The minimum direct gaps of crystals that contain oxygen

Here the calculated minimum direct gaps are shown for 10 crystals that contain oxygen. The values come from AM05 calculations carried out in Quantum ESPRESSO. The calculations start from structures that were relaxed earlier with r2SCAN. The mean atomic mass is taken from the formula of each crystal and does not come from the calculations.

| crystal | minimum direct gap (eV) | mean atomic mass (u) |
|---|---|---|
| LaYAl2O6 (P4/mmm) | 3.5 | 37.78 |
| SiGe3O8 (Cmmm) | 2.3 | 31.16 |
| SnO2 (Pbca) | 1.2 | 50.24 |
| Ba3HfTi2O9 (Amm2) | 2.9 | 55.35 |
| LaSO (Cmce) | 1.9 | 62.32 |
| Ta2MoO8 (Cmm2) | 1.6 | 53.26 |
| LaTaN2O (Fmmm) | 0.8 | 72.77 |
| Ba2ZrTiO6 (Pmm2) | 2.7 | 50.97 |
| BaTiO3 (Amm2) | 2.5 | 46.64 |
| CaZn2O3 (P3m1) | 1.2 | 36.47 |

- Looking at the minimum direct gap column, LaYAl2O6 comes out on top with 3.5 eV and LaTaN2O at the bottom with 0.8 eV.
- There is no clear connection here between the minimum direct gap and the mean atomic mass.
- Among the crystals, 3 contain titanium. Their mean minimum direct gap is 2.7 eV, compared with 1.8 eV for the remaining ones.

The calculations describe the crystals as given, but they do not establish that all of them can be made. Some have so far existed only on paper.